Table of surface energy and mean nearest-neighbour distance for films with (0001) faces

For 10 films with (0001) faces, the table gives the surface energy and mean nearest-neighbour distance as calculated in UPET at the PET-OMAD-S+D3(BJ) level.

\begin{tabular}{lrrrr}
\hline
crystal & crystal structure & film & surface energy (J/m²) & mean nearest-neighbour distance (Å) \\
\hline
Si3N4(0001) & P6\_3/m & 5.9 Å & 3.1 & 1.66 \\
GeO2(0001) & P3\_121 & 9.4 Å & 1.2 & 1.74 \\
Ge3N4(0001) & P6\_3/m & 7.8 Å & 2.4 & 1.79 \\
AlGaO3(0001) & R-3 & 17.7 Å & 1.6 & 1.86 \\
Rh2O3(0001) & R-3c & 4.6 Å & 1.8 & 1.91 \\
MgSnO3(0001) & R-3 & 4.7 Å & 1.3 & 1.94 \\
Sn3N4(0001) & P6\_3/m & 8.7 Å & 1.9 & 2.01 \\
Y2O3(0001) & R-3c & 10.0 Å & 1.9 & 2.15 \\
CrSi2(0001) & P6\_422 & 12.6 Å & 2.8 & 2.38 \\
In2S3(0001) & R-3c & 8.8 Å & 0.3 & 2.56 \\
\hline
\end{tabular}

The mean nearest-neighbour distance is largest for In2S3(0001), at 2.56 Å, and smallest for Si3N4(0001), at 1.66 Å. The mean nearest-neighbour distance does not follow the surface energy in any clear way here.